Table: formation energy and volume per atom for crystals that contain indium

Here we collect 16 crystals that contain indium and their formation energy and volume per atom. Every value was calculated with PBEsol, using SIESTA.

```
crystal,formation energy (eV/atom),volume per atom (Å³)
YAl2InO6 (Imm2),-2.998,10.11
CrInF4 (P-43m),-2.021,20.32
In2O3 (R3m),-1.650,13.68
InHgSnO4 (Pmc2_1),-1.241,13.85
YInN2 (R-3m),-1.109,13.56
In2CdSeS3 (P1),-0.658,25.60
AlInP2 (Pmc2_1),-0.379,23.10
GaInP2 (P-4m2),-0.270,23.08
Ga2In2AsN3 (R3m),-0.215,16.10
InCu2BSe4 (I-4),-0.208,20.78
AlInSbAs (Pmm2),-0.188,28.89
AlGaIn2Sb2As2 (Cm),-0.156,28.80
In3Au2Bi (R3m),-0.114,24.81
In3Pd (Cu3Au type),-0.086,20.81
AlGaIn4Sb6 (Cm),-0.083,32.98
Ga2InBi3 (P-3m1),0.093,27.17
```

On the whole, the formation energy and the volume per atom go up together: a higher formation energy tends to come with a larger volume per atom. The trend breaks for InCu2BSe4 and In2CdSeS3. InCu2BSe4 has a formation energy of -0.208 eV/atom and In2CdSeS3 one of -0.658 eV/atom, yet the volume per atom is 20.78 Å³ for InCu2BSe4 and 25.60 Å³ for In2CdSeS3, so smaller for InCu2BSe4. Ga2InBi3 comes out with the highest formation energy, at 0.093 eV/atom, while YAl2InO6 has the lowest formation energy, at -2.998 eV/atom. The mean formation energy is -1.963 eV/atom for the 3 crystals that contain oxygen and -0.415 eV/atom for all other crystals in the table.